### Mean nearest-neighbour distance and surface energy for films with (110) faces

Calculated mean nearest-neighbour distance and surface energy of 10 films with (110) faces are given below. Method: SevenNet-0. Program: SevenNet 0.13.0.

```
crystal        crystal structure    film  mean nearest-neighbour distance (Å)  surface energy (J/m²)
Cs2PtBr6(110)              Fm-3m  15.0 Å                                 2.80                  0.074
In(110)                      bcc   5.4 Å                                 3.21                  0.233
ZnO(110)             zinc blende   6.5 Å                                 1.93                  0.860
AlNiCu2(110)               F-43m   8.1 Å                                 2.45                  1.373
TiCo(110)              CsCl type   6.3 Å                                 2.48                  1.473
Fe(110)                      fcc   9.9 Å                                 2.45                  1.977
VAlFeCo(110)               F-43m   4.0 Å                                 2.41                  2.157
AlN(110)             zinc blende  10.8 Å                                 1.87                  2.164
NiPt(110)                 P4/mmm   5.7 Å                                 2.59                  2.196
Ir(110)                      fcc   6.8 Å                                 2.70                  3.157
```

In this table, surface energy does not follow mean nearest-neighbour distance in any clear way.